Here are the calculated formation energy and volume per atom of 10 crystals of four elements. Method: PBEsol, run in VASP 6.6.1.

| crystal | formation energy (eV/atom) | volume per atom (Å³) |
|---|---|---|
| SnPb2SeS2 (I4mm) | -0.5002 | 25.98 |
| Ga6Sb3AsP2 (Pm) | -0.1870 | 24.59 |
| PtGeTeSe (P4/mmm) | -0.1447 | 20.75 |
| CaAg4SbP (R3m) | -0.2673 | 19.73 |
| ZnAgSbO4 (I-4) | -0.9960 | 16.14 |
| ZrTiPb2O6 (I4mm) | -2.4858 | 13.33 |
| Sc3Hf2N3O4 (Immm) | -2.2939 | 12.77 |
| NaLiBi2O6 (R32) | -1.2096 | 12.76 |
| ZrHf2NbO8 (P-42m) | -3.3080 | 10.77 |
| ZrNb2MoN4 (P2/m) | -1.1507 | 10.74 |

Of all crystals here, SnPb2SeS2 has the largest volume per atom (25.98 Å³) and ZrNb2MoN4 the smallest volume per atom (10.74 Å³). Crystals with a higher formation energy mostly have a larger volume per atom as well. The trend fails for ZrNb2MoN4 and ZrTiPb2O6. ZrNb2MoN4 has the higher formation energy of the two, -1.1507 eV/atom against -2.4858 eV/atom. Still, its volume per atom is smaller, at 10.74 Å³ against 13.33 Å³. Of the crystals, 3 contain zirconium. Their mean volume per atom is 11.61 Å³, against 18.96 Å³ for the others.